### Formation energy, density and volume per atom, crystals that contain carbon

Table lists 11 crystals that contain carbon with formation energy, density and volume per atom, calculated with PBEsol in GPAW. Mean atomic mass is not a calculated result. It follows from the formula.

| crystal | structure | formation energy (eV/atom) | density (g/cm³) | mean atomic mass (u) | volume per atom (Å³) |
|---|---|---|---|---|---|
| Si5Ge4SnC2 | Pm | 0.24 | 4.5 | 48 | 17.6 |
| GeSn6C5 | Pmm2 | 0.73 | 6.7 | 70 | 17.5 |
| GePb2C3 | C2/m | 1.00 | 8.5 | 87 | 17.0 |
| NbC | zinc blende | 0.02 | 6.3 | 52 | 13.8 |
| Hf2TaSiC2 | P3m1 | −0.83 | 11.9 | 98 | 13.7 |
| Si5Ge2C3 | P3m1 | 0.12 | 3.9 | 32 | 13.6 |
| TaMo2SiC4 | P3m1 | 0.24 | 7.6 | 56 | 12.3 |
| ZrHf5C2N4 | P-3m1 | −1.60 | 12.5 | 89 | 11.8 |
| HfTaNb2C4 | I-4m2 | −0.75 | 10.9 | 74 | 11.3 |
| TiTaC2 | P4/mmm | −0.85 | 10.0 | 63 | 10.5 |
| TaVCN | R3m | −0.86 | 10.9 | 64 | 9.9 |

Crystals with a larger volume per atom mostly have a higher formation energy as well. NbC and TaMo2SiC4 go against the trend. Volume per atom: 13.8 Å³ and 12.3 Å³. Formation energy: 0.02 eV/atom and 0.24 eV/atom, so the formation energy of NbC is lower. Si5Ge4SnC2 and GePb2C3 also go against the trend: Si5Ge4SnC2 has the larger volume per atom (17.6 Å³ vs. 17.0 Å³), but its formation energy is lower (0.24 eV/atom vs. 1.00 eV/atom).